## Table of density and minimum optical phonon frequency for crystals of space group P-4m2

For 6 crystals of space group P-4m2, the density and minimum optical phonon frequency were calculated with r2SCAN+D4 using VASP 6.6.1, and the results are collected in the following table.

| crystal | density (g/cm³) | min. optical phonon at Γ (cm⁻¹) |
|---|---|---|
| Ga2AsP | 4.8 | 110 |
| GaAlAs2 | 4.5 | 100 |
| GaAlSb2 | 4.9 | 73 |
| In2AsP | 5.2 | 63 |
| GaInAs2 | 5.5 | 58 |
| GaInSb2 | 5.6 | 42 |

- The density ranges from 4.5 g/cm³ for GaAlAs2 to 5.6 g/cm³ for GaInSb2.
- In general, the minimum optical phonon frequency is lower where the density is higher, with some exceptions.
- A case that does not fit is that of Ga2AsP and GaAlAs2. The density is 4.8 g/cm³ for Ga2AsP and 4.5 g/cm³ for GaAlAs2, and the minimum optical phonon frequency is 110 cm⁻¹ and 100 cm⁻¹, so the crystal with the higher density here has the higher minimum optical phonon frequency.
- Of the crystals listed, 3 contain indium. Their mean density is 5.4 g/cm³, while the mean for all others is 4.7 g/cm³.